## Crystals that contain indium: band gaps

We calculated the band gaps of 15 crystals that contain indium with PBEsol, using PySCF. The results are collected in the table. The mean atomic mass in the table was taken from the formula, not calculated.

| crystal | structure | band gap (eV) | mean atomic mass (u) |
|---|---|---|---|
| In2SiGeO7 | Cm | 2.394 | 40 |
| Ga3InN4 | P-43m | 0.915 | 48 |
| AlGaInN3 | P3m1 | 0.811 | 42 |
| CsKInAgCl6 | F-43m | 0.671 | 61 |
| Al6Ga4InBSb12 | Cm | 0.625 | 84 |
| AlGaInAs3 | Cm | 0.477 | 73 |
| Al3Ga2InSb6 | Cm | 0.333 | 89 |
| AlIn2As3 | P3m1 | 0.160 | 80 |
| Ga2InSb3 | P6_3mc | 0.000 | 103 |
| In2AsP | F-43m | 0.000 | 84 |
| YbInAu2 | Heusler | 0.000 | 170 |
| La3In4Cl | I4/mcm | 0.000 | 114 |
| InAgAu | half-Heusler | 0.000 | 140 |
| LiYInP2 | Pmmm | 0.000 | 55 |
| InBi | rock salt | 0.000 | 162 |

There was a general trend in the table for the band gap to be smaller when the mean atomic mass was higher. Comparing Al3Ga2InSb6 with LiYInP2 gave an exception. Al3Ga2InSb6 had a higher mean atomic mass, 89 u against 55 u, and still a band gap that was larger, 0.333 eV against 0.000 eV. As a rule, PBEsol band gaps are smaller than measured ones. Calculations of this kind do not show whether all of these crystals can be made, and some of them exist only on paper.